A table of minimum direct gap and effective electron mass for crystals that contain zirconium

Calculations with PBE, carried out in FLEUR, give the minimum direct gap and effective electron mass of the 7 crystals that contain zirconium listed below. Prior to the calculations reported here, each structure was relaxed with r2SCAN. As for the mean atomic mass, it follows from the formula rather than from the calculations.

| crystal | minimum direct gap (eV) | mean atomic mass (u) | electron mass (mₑ) |
|---|---|---|---|
| ZrSO (half-Heusler) | 1.6 | 46.4 | 0.470 |
| Ba2ZrTiO6 (Fm-3m) | 2.4 | 51.0 | 0.627 |
| NaLaZr2O6 (Fm-3m) | 2.6 | 44.0 | 2.687 |
| Sr2ZrPbO6 (Fm-3m) | 2.8 | 57.0 | 0.381 |
| NaLaZr2O6 (P4/mmm) | 3.4 | 44.0 | 0.626 |
| ZrTeH2O6 (R-3) | 3.4 | 31.7 | 1.068 |
| BaZrO3 (cubic perovskite) | 3.4 | 55.3 | 0.504 |

Of all the entries, NaLaZr2O6 (Fm-3m) reaches the largest effective electron mass and Sr2ZrPbO6 the smallest effective electron mass, at 2.687 mₑ and 0.381 mₑ respectively. A tendency can be seen for the mean atomic mass to be lower in crystals whose effective electron mass is larger. Compared with ZrSO, Ba2ZrTiO6 has the larger effective electron mass (0.627 mₑ against 0.470 mₑ). Even so, its mean atomic mass is higher: 51.0 u against 46.4 u.